# Table of maximum atomic spin moment, density of states near the Fermi level and degree of spin polarisation near the Fermi level for crystals that contain boron

The table below lists the maximum atomic spin moment, density of states near the Fermi level and degree of spin polarisation near the Fermi level of 8 crystals that contain boron, calculated with LDA in CP2K. These calculations start from structures that had already been relaxed with PBE.

```
crystal           max. spin moment of an atom (μB)  DOS within 0.2 eV of the Fermi level (states/eV per atom)  degree of spin polarisation (%)
MgFeB4 (P6/mmm)                                2.3                                                       0.39                             1.04
CoNiB2 (P4/mmm)                                0.5                                                       0.51                            12.09
FeCoMo4B4 (P4/m)                               2.0                                                       0.60                            13.44
FeCoB2 (P2_1/m)                                1.2                                                       0.65                            68.78
Fe3CoB2 (Fmm2)                                 2.1                                                       0.76                            27.26
FeNiB (Fmmm)                                   2.0                                                       0.78                            24.30
FeCoNi2B2 (Fmm2)                               2.2                                                       0.87                            40.53
Co2B (I4/mcm)                                  1.1                                                       1.04                            53.81
```

Sorting the table by degree of spin polarisation near the Fermi level shows the density of states near the Fermi level generally increasing as well, with some exceptions. FeCoB2 and FeNiB go against this tendency. FeCoB2 has the higher degree of spin polarisation near the Fermi level (68.78 % against 24.30 %), yet its density of states near the Fermi level is lower (0.65 states/eV per atom against 0.78 states/eV per atom). The density of states near the Fermi level ranges from 0.39 states/eV per atom for MgFeB4 to 1.04 states/eV per atom for Co2B.